Crystals that contain scandium and their bulk modulus and volume per atom

We calculated the bulk modulus and volume per atom of 11 crystals that contain scandium with PET-OMat-S+D3(BJ), using UPET 0.3.1, and collected the results in the table. Calculations like these do not tell us whether all of these crystals can be made. Some of them exist only on paper.

| crystal | structure | bulk modulus (GPa) | volume per atom (Å³) |
|---|---|---|---|
| Y2Sc3N5 | R-3m | 181.9 | 12.469 |
| LaScO3 | P-6m2 | 110.8 | 18.561 |
| Y2Sc3N5 | I4/mmm | 179.8 | 12.581 |
| YSc4N5 | C2/m | 191.9 | 11.871 |
| Y3Sc4N7 | C2/m | 178.9 | 12.587 |
| Y2ScAlN4 | C2/m | 183.9 | 12.098 |
| ScGaInN3 | P3m1 | 193.4 | 11.164 |
| Sc9AlIn2N12 | C2/m | 207.1 | 11.231 |
| YScAlInN4 | P2/m | 187.1 | 11.578 |
| Sc2SeS2 | P-3m1 | 32.7 | 26.887 |
| Sc4Al2GaN7 | R3m | 219.3 | 10.124 |

Crystals with a higher bulk modulus mostly have a smaller volume per atom. An exception is YSc4N5: its bulk modulus is higher than that of YScAlInN4 (191.9 GPa against 187.1 GPa), yet its volume per atom is larger (11.871 Å³ against 11.578 Å³). Sc2SeS2 has the largest volume per atom, 26.887 Å³, and Sc4Al2GaN7 the smallest, 10.124 Å³.